Calculations with LDA in SIESTA give the volume per atom, lattice parameter b and formation energy of the 7 crystals of space group Cmm2 listed in the table below.

```json
[
  {"crystal": "Hf2NbFeO8", "volume per atom (Å³)": 11.44, "b (Å)": 6.6813, "formation energy (eV/atom)": -3.1600},
  {"crystal": "Ta2WMoSi8", "volume per atom (Å³)": 13.62, "b (Å)": 7.9212, "formation energy (eV/atom)": -0.5063},
  {"crystal": "V2WMoSi8", "volume per atom (Å³)": 12.76, "b (Å)": 7.7533, "formation energy (eV/atom)": -0.5223},
  {"crystal": "Hf2WMoSi8", "volume per atom (Å³)": 14.28, "b (Å)": 8.1175, "formation energy (eV/atom)": -0.4597},
  {"crystal": "Ta2NbMoC4", "volume per atom (Å³)": 10.86, "b (Å)": 5.9546, "formation energy (eV/atom)": -0.2757},
  {"crystal": "Nb2WMoSi8", "volume per atom (Å³)": 13.68, "b (Å)": 7.9481, "formation energy (eV/atom)": -0.5323},
  {"crystal": "Hf2NbVO8", "volume per atom (Å³)": 11.34, "b (Å)": 6.6544, "formation energy (eV/atom)": -3.4152}
]
```

The lattice parameter b spans a range from 5.9546 Å for Ta2NbMoC4 up to 8.1175 Å for Hf2WMoSi8. Every crystal holds the same place in the ranking by lattice parameter b as in the ranking by volume per atom. The series V2WMoSi8 7.7533 Å, Nb2WMoSi8 7.9481 Å, Ta2WMoSi8 7.9212 Å differs in one element only, which descends through one group of the periodic table. Along it the lattice parameter b does not move steadily up or down. The 4 crystals that contain silicon have a mean lattice parameter b of 7.9350 Å, the others one of 6.4301 Å.